## Films that contain barium and their calculated ionisation energy, minimum direct gap and electron affinity

In this experiment the ionisation energy, minimum direct gap and electron affinity of 6 films that contain barium were computed with RPBE, and VASP 6.6.1 was used for all runs. The table collects the results. The structures used here had been relaxed beforehand with a different method, PBEsol.

| crystal | crystal structure | film | ionisation energy (eV) | minimum direct gap (eV) | electron affinity (eV) |
|---|---|---|---|---|---|
| BaSeS3(001) | P2_1/m | 6.8 Å | 4.88 | 1.450 | 3.48 |
| BaCa2As2(100) | Cmc2_1 | 9.3 Å | 2.94 | 0.550 | 2.39 |
| BaNaBi(10-10) | P-62m | 22.3 Å | 2.57 | 0.361 | 2.21 |
| Ba2LaTaO6(010) | C2/m | 12.1 Å | 4.75 | 2.317 | 2.44 |
| BaIF(100) | P4/nmm | 13.8 Å | 5.07 | 3.620 | 1.45 |
| BaSiN2(001) | Cmce | 11.3 Å | 3.11 | 2.027 | 1.19 |

In most pairs of crystals, the one with the higher ionisation energy also has the larger minimum direct gap. The tendency does not hold for BaSeS3(001) compared with Ba2LaTaO6(010). With 4.88 eV its ionisation energy is higher than the 4.75 eV of Ba2LaTaO6(010), while its minimum direct gap of 1.450 eV is smaller than 2.317 eV. No crystal here exceeds BaIF(100) in ionisation energy, which reaches 5.07 eV, and none falls below BaNaBi(10-10), which comes to 2.57 eV.